Calculated density and mean nearest-neighbour distance for a set of crystals of space group C2

Below are GFN1-xTB values of density and mean nearest-neighbour distance for 10 crystals of space group C2, obtained with tblite. The column of mean atomic mass follows directly from each formula.

| crystal | density (g/cm³) | mean atomic mass (u) | mean nearest-neighbour distance (Å) |
|---|---|---|---|
| HfTi5C2N2 | 6.66 | 47.0 | 2.050 |
| Si2Ge3Sn6Pb | 5.61 | 99.5 | 2.640 |
| In5As3P2 | 5.21 | 86.1 | 2.596 |
| In2AsP | 5.11 | 83.9 | 2.593 |
| Al2Ga4SbAs4P | 4.58 | 65.4 | 2.456 |
| Ga2AsP | 4.39 | 61.3 | 2.457 |
| Al3Ga2As5 | 4.38 | 59.5 | 2.432 |
| Si5SnC6 | 3.97 | 27.6 | 1.929 |
| Al7As4P3 | 3.21 | 41.5 | 2.385 |
| Al2AsP | 3.09 | 40.0 | 2.388 |

Mean atomic mass and mean nearest-neighbour distance tend to increase together across the table. Counter to this, the mean nearest-neighbour distance of HfTi5C2N2 (2.050 Å) is smaller than that of Al2AsP (2.388 Å), although HfTi5C2N2 has the higher mean atomic mass (47.0 u against 40.0 u). The mean nearest-neighbour distance grows monotonically down the group (Al2AsP 2.388 Å, Ga2AsP 2.457 Å, In2AsP 2.593 Å).